The table below lists the mean nearest-neighbour distance and density of 10 crystals that contain silicon, calculated with HSE06 in the unnamed plane-wave code. It should be kept in mind that the mean atomic mass follows from the formula and is therefore not an outcome of the calculations.

| crystal | structure | mean atomic mass (u) | mean nearest-neighbour distance (Å) | density (g/cm³) |
|---|---|---|---|---|
| Ti6Si2Ge | P-62m | 46.2 | 2.5842 | 4.899 |
| MoSi2 | I4/mmm | 50.7 | 2.5690 | 6.362 |
| Cu7Si | Fm-3m | 59.1 | 2.5654 | 8.222 |
| Pd2Si | P-62m | 80.3 | 2.4607 | 9.538 |
| Ru4SiGe | P4/mmm | 84.2 | 2.4140 | 9.443 |
| SiGe | wurtzite | 50.4 | 2.3990 | 3.914 |
| Pd3PtSi8 | C2/m | 61.6 | 2.3923 | 6.526 |
| TaCo2Si2 | I4/mmm | 71.0 | 2.3026 | 9.577 |
| Si3P4 | P6_3/m | 29.7 | 2.2305 | 2.312 |
| Ti3SiC2 | P6_3/mmc | 32.6 | 2.1929 | 4.584 |

Within this table, the mean atomic mass and the mean nearest-neighbour distance show no clear relation to each other.